Calculated maximum shift of a host atom and outward shift of the neighbours for point defects in crystals that contain indium

Calculated values of the maximum shift of a host atom and outward shift of the neighbours for 15 point defects in crystals that contain indium are collected in the table. The calculations used SevenNet-l3i5+D3(BJ) in SevenNet 0.13.0.

| crystal | crystal structure | defect | max. shift of a host atom (Å) | mean outward shift of neighbours (Å) |
|---|---|---|---|---|
| Al5In2AsP6 | R3m | Al vacancy (site 5 of 5), cell of 41 atoms | 2.127 | -0.62 |
| In2Si2O7 | C2/m | O vacancy (site 2 of 3), cell of 32 atoms | 0.379 | -0.38 |
| InP | zinc blende | In vacancy, cell of 31 atoms | 0.223 | -0.22 |
| Sc2Al2InN5 | R3m | Al-on-In antisite, cell of 40 atoms | 0.150 | -0.15 |
| ScAlIn2O6 | Cm | Al-on-In antisite (6-fold site), cell of 30 atoms | 0.357 | -0.13 |
| InS | R3m | S vacancy (site 1 of 2), cell of 27 atoms | 0.147 | -0.10 |
| YSc2InN4 | I-4m2 | Sc-on-Y antisite, cell of 32 atoms | 0.082 | -0.07 |
| GaIn3Te2Se2 | P3m1 | Se-on-Te antisite (next to 3 In), cell of 32 atoms | 0.058 | -0.06 |
| InAgSe2 | P-4m2 | Ag-on-In antisite, cell of 32 atoms | 0.074 | -0.02 |
| Ga3InSe3S | P3m1 | S-on-Ga antisite (next to 1 Ga and 3 Se), cell of 32 atoms | 0.274 | 0.04 |
| GaInSbP | P3m1 | Sb-on-In antisite (site 1 of 3), cell of 36 atoms | 0.091 | 0.05 |
| YSc2In2N5 | R-3m | N vacancy (next to 6 Sc), cell of 29 atoms | 0.151 | 0.15 |
| AlGaIn3N5 | R3m | N vacancy (site 3 of 5), cell of 29 atoms | 0.310 | 0.16 |
| InAlN2 | I-42d | N vacancy, cell of 31 atoms | 0.320 | 0.21 |
| In4TeSe2S | P3m1 | Se-on-In antisite (site 3 of 4), cell of 32 atoms | 1.624 | 0.25 |

The maximum shift of a host atom ranges from 0.058 Å for the Se-on-Te antisite in GaIn3Te2Se2 to 2.127 Å for the Al vacancy in Al5In2AsP6. Sorting by maximum shift of a host atom does not bring the outward shift of the neighbours into any recognisable order for this set.